### Computed net spin moment per atom, degree of spin polarisation near the Fermi level and density of states near the Fermi level across crystals of three elements

For 7 crystals of three elements, net spin moment per atom, degree of spin polarisation near the Fermi level and density of states near the Fermi level were calculated with SIESTA at the PBE level, and the results are collected below.

```
crystal	structure	net moment per atom (μB)	degree of spin polarisation (%)	DOS within 0.2 eV of the Fermi level (states/eV per atom)
MnCo2Ni	Pmm2	1.500	8	1.48
Nb4VN5	C2/m	0.081	18	0.55
Mn2GaB2	Cmmm	0.197	33	0.60
FeCoB2	I-4m2	0.428	49	0.47
Nb2MnFe	P4/mmm	0.236	51	0.78
NiAuO2	P6_3/mmc	0.238	76	0.49
BaMnO3	cubic perovskite	0.602	93	0.44
```

In general, the density of states near the Fermi level is lower where the degree of spin polarisation near the Fermi level is higher, with some exceptions. The trend does not hold for Nb2MnFe and Nb4VN5. Although Nb2MnFe has the higher degree of spin polarisation near the Fermi level (51 % against 18 %), its density of states near the Fermi level is higher: 0.78 states/eV per atom against 0.55 states/eV per atom. At 1.48 states/eV per atom, the density of states near the Fermi level of MnCo2Ni is the highest in the set, while BaMnO3 comes lowest with 0.44 states/eV per atom.